VASP was used with PBEsol for all entries. The table holds mean nearest-neighbour distance, density of states near the Fermi level, work function and surface energy. It covers 21 films with (10-10) faces.

| crystal | crystal structure | film | mean nearest-neighbour distance (Å) | DOS within 0.2 eV of the Fermi level (states/eV per atom) | work function (eV) | surface energy (J/m²) |
|---|---|---|---|---|---|---|
| TiTaC2(10-10) | R-3m | 4.5 Å | 2.0287 | 0.715 | 4.4 | 4.43 |
| TiNbC2(10-10) | R-3m | 5.4 Å | 2.0106 | 0.620 | 4.0 | 4.01 |
| Ti2CN(10-10) | R-3m | 5.2 Å | 1.9450 | 0.642 | 4.0 | 3.88 |
| Hf2TaC3(10-10) | P-3m1 | 5.6 Å | 2.0960 | 0.348 | 3.8 | 3.88 |
| WMo2(10-10) | CdI2 type | 11.5 Å | 2.6111 | 0.692 | 4.1 | 3.36 |
| ZrHf2CN2(10-10) | P-3m1 | 8.4 Å | 2.1244 | 0.315 | 3.9 | 3.09 |
| TaMoN2(10-10) | P-3m1 | 7.5 Å | 2.1236 | 0.419 | 4.5 | 2.35 |
| ZrV2N3(10-10) | P-3m1 | 10.4 Å | 1.9835 | 0.607 | 4.3 | 2.14 |
| AlIr2Si2(10-10) | P-3m1 | 7.1 Å | 2.3739 | 0.349 | 4.9 | 2.04 |
| PdPtSi(10-10) | P-62m | 5.6 Å | 2.3929 | 0.425 | 5.0 | 1.90 |
| Pd(10-10) | hcp | 9.4 Å | 2.6544 | 1.659 | 5.3 | 1.63 |
| Ni2RuSi6(10-10) | P-3m1 | 10.0 Å | 2.3153 | 0.328 | 4.9 | 1.59 |
| ScAgGe(10-10) | P-62m | 3.9 Å | 2.6615 | 1.076 | 4.2 | 1.54 |
| Ag(10-10) | hcp | 7.4 Å | 2.8110 | 0.295 | 4.5 | 1.03 |
| ZnNiSn2(10-10) | P-3m1 | 7.2 Å | 2.5225 | 0.650 | 4.3 | 1.00 |
| Al(10-10) | hcp | 4.9 Å | 2.7329 | 0.485 | 4.1 | 0.90 |
| PtTe2(10-10) | CdI2 type | 10.5 Å | 2.6441 | 0.361 | 4.9 | 0.67 |
| NiS(10-10) | NiAs type | 11.8 Å | 2.3033 | 0.678 | 5.4 | 0.64 |
| Mg2Pb(10-10) | CdI2 type | 11.7 Å | 3.0450 | 0.422 | 3.6 | 0.62 |
| NiTe2(10-10) | CdI2 type | 10.0 Å | 2.5036 | 0.545 | 4.8 | 0.61 |
| PdTe2(10-10) | CdI2 type | 7.0 Å | 2.6313 | 0.268 | 4.8 | 0.46 |

Among these crystals, Pd(10-10) has the highest density of states near the Fermi level. PdTe2(10-10) has the lowest one. The density of states near the Fermi level and the surface energy show no clear relation in this table.